A table of shear modulus and Debye temperature for crystals of space group P-3m1

What follows is a table of 16 crystals of space group P-3m1 together with their shear modulus and Debye temperature. The values are not measured but calculated, using PET-OMAD-S as implemented in UPET.

| crystal | shear modulus (GPa) | elastic Debye temperature (K) |
|---|---|---|
| ZrNb2MoN4 | 164 | 668 |
| Ti2MoN3 | 122 | 666 |
| AlRu3Si2 | 111 | 515 |
| Hf2VN3 | 129 | 500 |
| TiAl2Ru3 | 93 | 468 |
| LiGaS2 | 37 | 418 |
| Ga3NiRu2 | 83 | 408 |
| Sc3RhRu2 | 60 | 370 |
| SrCd2P2 | 35 | 298 |
| CaAl2Ga2 | 17 | 261 |
| Mg2AlGaAu4 | 40 | 244 |
| Ca3TlCd2 | 21 | 215 |
| Lu2ScIn9 | 23 | 192 |
| ZnPtSn2 | 23 | 184 |
| CdPb2Te2S | 20 | 174 |
| KInBr2 | 6 | 126 |

The highest Debye temperature in the table belongs to ZrNb2MoN4 and the lowest to KInBr2, the two values being 668 K and 126 K. A tendency can be seen between the two properties, in that a higher shear modulus usually comes with a higher Debye temperature. The tendency does not hold everywhere. Compared with CaAl2Ga2, ZnPtSn2 has the higher shear modulus (23 GPa against 17 GPa) but a Debye temperature that is lower, 184 K against 261 K. Averaged over the 3 crystals that contain nitrogen, the Debye temperature comes to 611 K, compared with 298 K for the remainder.